## Calculated longitudinal speed of sound and maximum atomic spin moment for crystals of two elements

For 8 crystals of two elements I calculated the longitudinal speed of sound and maximum atomic spin moment with r2SCAN, using VASP, and collected the results below.

```
crystal	longitudinal speed of sound (km/s)	max. spin moment of an atom (μB)
NiO (R-3m)	7.2	1.56
MnO2 (Fd-3m)	7.0	2.92
Fe3Ni (Fm-3m)	6.2	3.00
FeO (I4/mmm)	6.8	3.65
FeF2 (rutile)	6.1	3.68
Mn3Sn (Cu3Au type)	4.1	3.74
CrTe (rock salt)	4.2	3.95
MnS (R-3m)	5.9	4.34
```

Maximum atomic spin moment and longitudinal speed of sound tend to move in opposite directions here. The crystals with a larger maximum atomic spin moment mostly show a lower longitudinal speed of sound. This does not hold for MnS and Mn3Sn, though: the maximum atomic spin moment of MnS is larger (4.34 μB compared with 3.74 μB), yet its longitudinal speed of sound is higher than that of Mn3Sn (5.9 km/s compared with 4.1 km/s). The highest longitudinal speed of sound belongs to NiO (7.2 km/s), the lowest to Mn3Sn (4.1 km/s).